# Crystals of the CsCl type: calculated Fermi velocity and maximum zone-centre phonon frequency without LO shift

Listed below are the calculated Fermi velocity and maximum zone-centre phonon frequency without LO shift of 11 crystals of the CsCl type. All values come from r2SCAN calculations carried out in VASP 6.6.1.

```
crystal  mean Fermi velocity (×10⁵ m/s)  max. phonon at Γ, no LO shift (cm⁻¹)
AlRu                              5.806                                   326
NbV                               4.241                                   242
AgW                               3.919                                   160
CoW                               4.974                                   225
CoGe                              7.660                                   175
NbCu                              4.043                                   159
CdAu                             15.820                                   114
YCd                               4.316                                   129
TiCu                              3.982                                   209
GaAg                             12.170                                   114
VPt                               3.158                                   164
```

The highest Fermi velocity in the table belongs to CdAu, at 15.820 ×10⁵ m/s, and the lowest to VPt, at 3.158 ×10⁵ m/s. There is no clear tendency linking the maximum zone-centre phonon frequency without LO shift to the Fermi velocity here. Although the Fermi velocity of NbV (4.241 ×10⁵ m/s) is close to that of YCd (4.316 ×10⁵ m/s), their maximum zone-centre phonon frequency without LO shift differs clearly: 242 cm⁻¹ against 129 cm⁻¹.